# Young's modulus, elastic constant C44, lattice parameter a and elastic constant C11 across crystals of the CsCl type

The table below covers 11 crystals of the CsCl type and gives the Young's modulus, elastic constant C44, lattice parameter a and elastic constant C11 of each. WC calculations in SIESTA 5.4.2 supply every value.

```
crystal  Young's modulus (GPa)  C44 (GPa)  a (Å)  C11 (GPa)
VMn                      338.8       97.4   2.85        541
ScRu                     159.5       50.0   3.18        264
AuPd                     116.8      101.7   3.17        195
CuPd                     127.5       98.0   2.96        190
MnAu                     108.0       76.9   3.18        151
TiAg                      94.2       76.7   3.24        144
LuAg                     101.9       51.1   3.50        128
YAg                       86.1       42.5   3.57        111
MgZr                      83.7       66.4   3.49         90
CaTl                      48.5       30.9   3.84         48
CsBr                      26.5        9.4   4.22         34
```

The data show a tendency for the lattice parameter a to fall as the elastic constant C11 rises, so crystals with a higher elastic constant C11 mostly show a smaller lattice parameter a. The tendency does not hold for ScRu and CuPd. Although ScRu has a higher elastic constant C11 (264 GPa, against 190 GPa for CuPd), its lattice parameter a of 3.18 Å is larger than the 2.96 Å of CuPd.